**Mean nearest-neighbour distance and formation energy of crystals that contain molybdenum**

The following table collects the mean nearest-neighbour distance and formation energy for 13 crystals that contain molybdenum. Every entry comes from a calculation with PBE+D3(BJ) in VASP 6.6.1.

| crystal | structure | mean nearest-neighbour distance (Å) | formation energy (eV/atom) |
|---|---|---|---|
| NbWMo2Te8 | Pm | 2.7445 | −0.2602 |
| TaMo3Te3Se5 | Pm | 2.5883 | −0.5178 |
| MoAsBr | R3m | 2.5656 | −0.2582 |
| TiWMo2Te2Se6 | Cm | 2.5597 | −0.5686 |
| W3MoTe3Se4S | Pm | 2.5502 | −0.4340 |
| NbW2MoSe8 | P-6m2 | 2.5480 | −0.6512 |
| NbW2MoSe8 | P3m1 | 2.5478 | −0.6511 |
| NbWMo2Se8 | P-6m2 | 2.5463 | −0.6820 |
| Re2Mo2Te5S3 | Pm | 2.5210 | −0.3244 |
| VMoSe4 | P-6m2 | 2.5033 | −0.6857 |
| NbW2MoS8 | P-6m2 | 2.4188 | −1.0057 |
| TiW2MoS8 | Pmm2 | 2.4008 | −1.0127 |
| TaReMo2S8 | Pmm2 | 2.4003 | −1.0067 |

The formation energy ranges from −1.0127 eV/atom for TiW2MoS8 up to −0.2582 eV/atom for MoAsBr. As a rule, formation energy and mean nearest-neighbour distance move together in this table. A higher formation energy tends to come with a larger mean nearest-neighbour distance, though not in every case. An exception appears with Re2Mo2Te5S3 and TiWMo2Te2Se6. Although Re2Mo2Te5S3 has the higher formation energy (−0.3244 eV/atom against −0.5686 eV/atom), its mean nearest-neighbour distance of 2.5210 Å is smaller than the 2.5597 Å of TiWMo2Te2Se6. Splitting the table helps here. The 5 crystals that contain tellurium average −0.4210 eV/atom in formation energy, while the rest average −0.7442 eV/atom.